The following table contains calculated values of density and mean nearest-neighbour distance for 16 crystals that contain tin. The calculations were carried out in the unnamed plane-wave code with PBEsol. Unlike the other values, the mean atomic mass is not a calculated result. It is taken from the formula.

```
crystal       structure  density (g/cm³)  mean atomic mass (u)  mean nearest-neighbour distance (Å)
Si11Sn             P3m1              2.8                    36                                2.365
Si5Sn             P-3m1              3.2                    43                                2.391
Si4GeSn2C            Pm              4.3                    54                                2.203
Cu2SiSnP4           I-4              4.3                    50                                2.278
Si3Ge3SnC          Amm2              4.6                    54                                2.181
SnSiO3             P2/c              4.9                    39                                1.738
PtSn3SeS7           R3m              5.1                    71                                2.473
Sn2Pb3S7         I4/mmm              6.2                    90                                2.594
MgSn3        Cu3Au type              6.3                    95                                3.281
Sn3PbSe2S2       P4/mmm              6.4                    98                                2.942
HfGe2SnO6        P4/mmm              6.8                    54                                2.173
Mg2PtSn        P6_3/mmc              7.8                    91                                2.702
TlCuSnN2          P-4m2              7.8                    83                                2.283
CaCuAuSn2            Cm              8.0                   108                                2.733
HgSn2Pb3Te6        C2/m              8.0                   152                                3.118
Pt3Sn          P6_3/mmc             18.1                   176                                2.824
```

In general, the mean atomic mass tends to be higher where the density is higher. This is a tendency, not a strict rule. Not all crystals follow the trend, as HfGe2SnO6 and Sn2Pb3S7 show. The density is higher for HfGe2SnO6 (6.8 g/cm³ versus 6.2 g/cm³), but the mean atomic mass of HfGe2SnO6, 54 u, is lower than that of Sn2Pb3S7, 90 u. Density is mean atomic mass divided by volume per atom. Sn2Pb3S7 has the heavier atoms, but its volume per atom of 24.149 Å³ exceeds the 13.156 Å³ of HfGe2SnO6, and this makes Sn2Pb3S7 the less dense crystal. If only the 3 crystals that contain platinum are considered, a mean density of 10.3 g/cm³ is obtained, compared with 5.7 g/cm³ for the remaining crystals. Of all crystals in the table, Pt3Sn has the highest density, 18.1 g/cm³, while Si11Sn has the lowest density, 2.8 g/cm³.